Calculated ionisation energy and band gap of films with (11-20) faces

GPAW 26.7.0 calculations with PBE provided the ionisation energy and band gap of the 14 films with (11-20) faces in the table. Structural relaxation preceded these calculations and was performed with PBEsol.

| crystal | crystal structure | film | ionisation energy (eV) | band gap (eV) |
|---|---|---|---|---|
| GaAlP2(11-20) | R3m | 7.7 Å | 5.506 | 1.33 |
| Ga2In2Sb3As(11-20) | – | 9 Å, As at the surface | 4.880 | 1.06 |
| GaBSb2(11-20) | P3m1 | 7.9 Å | 4.561 | 0.38 |
| HgSnN2(11-20) | R3m | 3.6 Å | 5.282 | 0.89 |
| Ga2AsP(11-20) | R3m | 7.8 Å | 5.155 | 1.11 |
| Zn4HgTe2Se3(11-20) | R3m | 8.3 Å | 5.298 | 1.45 |
| Mg2Zn2Se3O(11-20) | – | 8 Å, O at the surface | 5.698 | 2.26 |
| ZnSiN2(11-20) | P3m1 | 9.1 Å | 5.113 | 1.12 |
| Al2BiAs(11-20) | P3m1 | 4.2 Å | 4.975 | 1.59 |
| AlIn2As3(11-20) | P3m1 | 4.2 Å | 5.141 | 1.71 |
| In2CS(11-20) | R3m | 7.6 Å | 4.904 | 0.60 |
| GaInSb2(11-20) | – | 9 Å, Sb at the surface | 4.757 | 0.95 |
| CdHgSeS(11-20) | R3m | 4.2 Å | 5.539 | 1.71 |
| Zn2TeS(11-20) | P3m1 | 4.0 Å | 5.804 | 3.22 |

Crystals with a higher ionisation energy generally have a larger band gap as well. Although HgSnN2(11-20) has a higher ionisation energy than Al2BiAs(11-20) (5.282 eV and 4.975 eV), its band gap of 0.89 eV is smaller than the 1.59 eV of Al2BiAs(11-20). Another exception concerns GaAlP2(11-20) and AlIn2As3(11-20). The ionisation energy of GaAlP2(11-20), 5.506 eV, is higher than that of AlIn2As3(11-20), 5.141 eV, yet the band gap of GaAlP2(11-20), 1.33 eV, is smaller than that of AlIn2As3(11-20), 1.71 eV. Among the crystals, the 4 that contain zinc average 2.01 eV in band gap, against 1.13 eV for the remainder. The largest and smallest values of the band gap are those of Zn2TeS(11-20) (3.22 eV) and GaBSb2(11-20) (0.38 eV).